### Comparing crystals that contain arsenic by minimum direct gaps

Using RPBE in VASP, we calculated the minimum direct gaps of 10 crystals that contain arsenic, and the results are collected in the table below. Before any of these values were calculated, the structures were relaxed using PBE. The mean atomic mass needs no calculation of this kind, as it follows from the formula alone.

| crystal | mean atomic mass (u) | minimum direct gap (eV) |
|---|---|---|
| BiAsO4 (I4_1/a) | 58 | 2.9 |
| PbAs2O6 (P-31m) | 50 | 2.6 |
| ScPb2AsO6 (Imm2) | 63 | 2.6 |
| AlIn2AsP2 (Imm2) | 66 | 1.0 |
| AlInAsP (P3m1) | 62 | 0.9 |
| Al2Ga3As5 (Imm2) | 64 | 0.8 |
| K2PdAs2 (Cmcm) | 67 | 0.8 |
| AlGa2As3 (Imm2) | 65 | 0.7 |
| AlGaInAs3 (Imm2) | 73 | 0.4 |
| GaAs (wurtzite) | 72 | 0.2 |

As a loose trend, the minimum direct gap is smaller in those crystals whose mean atomic mass is higher. One pair that breaks the pattern is AlIn2AsP2 and Al2Ga3As5. Although AlIn2AsP2 has a higher mean atomic mass (66 u, compared with 64 u for Al2Ga3As5), its minimum direct gap is larger (1.0 eV, compared with 0.8 eV). Of all the crystals here, BiAsO4 has the largest minimum direct gap, at 2.9 eV, and GaAs the smallest minimum direct gap, at 0.2 eV.

Calculations of this kind cannot tell us whether all of these crystals can actually be made, and some of them exist only on paper.